### Bulk modulus and minimum optical phonon frequency of crystals of three elements

Calculated with MACE-MPA-0 in MACE 0.3.16, the bulk modulus and minimum optical phonon frequency of 12 crystals of three elements are listed here.

| crystal | bulk modulus (GPa) | min. optical phonon at Γ (cm⁻¹) |
|---|---|---|
| InBSb2 (R3m) | 39.0 | 53.0 |
| Si5Sn2C (Cm) | 66.1 | 62.9 |
| GaPd2Sb (Pmn2_1) | 88.8 | 67.2 |
| YNbSi4 (I4/mmm) | 90.0 | -77.1 |
| La3AlO6 (Cm) | 96.7 | 70.1 |
| TaNiO4 (Cmmm) | 134.7 | 87.0 |
| ZrGeO4 (P2/c) | 157.5 | 82.7 |
| Pt2SiGe (P2_1/c) | 164.8 | 35.3 |
| CoNi2Pt (P4mm) | 219.5 | 106.4 |
| FeNi3Pt4 (P-4m2) | 233.7 | 87.7 |
| Ta6SiGe (Pm-3) | 241.2 | 83.0 |
| Ti3Nb2N5 (R-3m) | 276.0 | 100.0 |

Broadly, bulk modulus rises with minimum optical phonon frequency. An exception is GaPd2Sb. Its minimum optical phonon frequency, 67.2 cm⁻¹, is higher than that of Pt2SiGe, 35.3 cm⁻¹, but its bulk modulus, 88.8 GPa, is lower than the 164.8 GPa of Pt2SiGe. The highest minimum optical phonon frequency is that of CoNi2Pt, at 106.4 cm⁻¹, and the lowest is that of YNbSi4, at -77.1 cm⁻¹. TaNiO4 and FeNi3Pt4 match in minimum optical phonon frequency (87.0 cm⁻¹ against 87.7 cm⁻¹) but not in bulk modulus (134.7 GPa against 233.7 GPa). The minimum optical phonon frequency averages 26.0 cm⁻¹ among the 4 crystals that contain silicon and 81.8 cm⁻¹ among the rest.

A negative frequency in the table stands for an imaginary mode, which means the structure is unstable as given.